Crystals that contain iron and their Debye temperature and formation energy

Listed here are 7 crystals that contain iron together with their Debye temperature and formation energy, each value having been calculated at the PBEsol level in VASP 6.6.1.

```
crystal      structure  elastic Debye temperature (K)  formation energy (eV/atom)
CaMgFeH6         F-43m                         691.59                       -0.48
VGaFe2         Heusler                         583.04                       -0.38
FeSe2             Pa-3                         505.78                       -0.45
MnFeCo            I4mm                         491.53                        0.08
ZrFe2Sn        Heusler                         462.72                       -0.32
AlFe2Mo        Heusler                         441.70                       -0.22
VFeBi     half-Heusler                         222.18                        0.15
```

A higher formation energy is usually accompanied by a lower Debye temperature in this table. Not every pair follows the trend. VGaFe2, whose formation energy is higher than that of FeSe2 (-0.38 eV/atom versus -0.45 eV/atom), has a Debye temperature of 583.04 K, which is higher than the 505.78 K found for FeSe2. Among the crystals in the table, VFeBi has the highest formation energy, at 0.15 eV/atom, while CaMgFeH6 has the lowest, at -0.48 eV/atom.